We start from a table of 15 crystals that contain lanthanum. For each one it gives the maximum atomic spin moment and volume per atom, as calculated with PBEsol in VASP 6.6.1.

```
crystal     structure  max. spin moment of an atom (μB)  volume per atom (Å³)
La4NiCuO8        Cmmm                              0.40                  13.9
La2AlRuO6        I4/m                              0.70                  11.4
LaScCoO4         I4mm                              0.91                  11.4
LaCoAuGe2       I-4m2                              1.25                  18.5
KLaRuSnO6       F-43m                              1.34                  12.6
LaCo5          P6/mmm                              1.44                  13.7
LaVO3            R-3c                              1.71                  11.7
LiLaVAs2         Pmmm                              1.84                  19.0
LaMn3Si2       P6/mmm                              1.92                  15.1
LaCrTeO6         P312                              2.69                  13.3
La2MnO4        I4/mmm                              3.18                  13.2
LaNdCrO4         I4mm                              3.34                  13.8
LaMnZn2        P4/mmm                              3.36                  18.4
LaGdB12         Fm-3m                              6.62                   9.9
LaGdAg4Sn4       P4mm                              6.75                  23.4
```

In this table, the maximum atomic spin moment and the volume per atom show no clear relation. With maximum atomic spin moments of 6.62 μB and 6.75 μB, LaGdB12 and LaGdAg4Sn4 are close in maximum atomic spin moment, but their volumes per atom (9.9 Å³ and 23.4 Å³) are not. The largest maximum atomic spin moment in the table is that of LaGdAg4Sn4, at 6.75 μB. At the other end stands La4NiCuO8, with 0.40 μB.